**Computed band gaps of crystals that contain phosphorus**

For 10 crystals that contain phosphorus we calculated the band gaps with HSE03 in VASP 6.6.1, and the table collects the results. The crystal structures were relaxed beforehand with PBEsol, and these calculations start from those structures. The column with the mean atomic mass needs no calculation at all. You can read it off the formula.

| crystal | structure | mean atomic mass (u) | band gap (eV) |
|---|---|---|---|
| Al2PN | P-4m2 | 24.7 | 0.00 |
| K2Na2PCl | Pmn2_1 | 31.8 | 0.57 |
| AlGa2BP4 | P-42m | 37.6 | 1.68 |
| FeP | I4/mmm | 43.4 | 0.00 |
| LuPO4 | I4_1/amd | 45.0 | 7.69 |
| Sr3PCl3 | Pm-3m | 57.2 | 2.13 |
| AlGa6InAs4P4 | P1 | 61.5 | 1.78 |
| AlGaAuP3 | P3m1 | 64.4 | 0.00 |
| Al2In2SbAsP2 | Pmm2 | 67.8 | 1.27 |
| Ba3Na3Bi2P | P-6 | 103.3 | 0.96 |

The mean atomic mass and the band gap seem unrelated for these crystals, at least in any way the table makes clear.